Formation energy, band gap, density and volume per atom across crystals that contain oxygen

The table lists 6 crystals that contain oxygen with their formation energy, band gap, density and volume per atom. All values come from SCAN calculations run in VASP.

| crystal | formation energy (eV/atom) | band gap (eV) | density (g/cm³) | volume per atom (Å³) |
|---|---|---|---|---|
| KLaZr2O6 (Amm2) | -3.581 | 3.76 | 5.355 | 14.154 |
| BaZr2SnO6 (Amm2) | -3.178 | 3.59 | 6.032 | 14.714 |
| Ba2TiSnO6 (Fm-3m) | -3.016 | 3.36 | 6.660 | 13.394 |
| BaTi2SnO6 (P4/mmm) | -2.950 | 1.77 | 6.020 | 12.351 |
| CaSnO3 (cubic perovskite) | -2.357 | 2.56 | 5.315 | 12.922 |
| Au6SbAsO8 (P23) | -0.226 | 0.00 | 10.804 | 14.471 |

In the table, Au6SbAsO8 has the highest formation energy. That value is -0.226 eV/atom. At the other end sits KLaZr2O6, with -3.581 eV/atom. Put the formation energy next to the band gap. Where the formation energy is higher, the band gap is mostly smaller.

CaSnO3 and BaTi2SnO6 break the pattern. The formation energy of CaSnO3 is higher: -2.357 eV/atom against -2.950 eV/atom. But its band gap is larger: 2.56 eV against 1.77 eV. 3 of the crystals contain barium. Their average formation energy comes to -3.048 eV/atom. The other crystals average -2.055 eV/atom.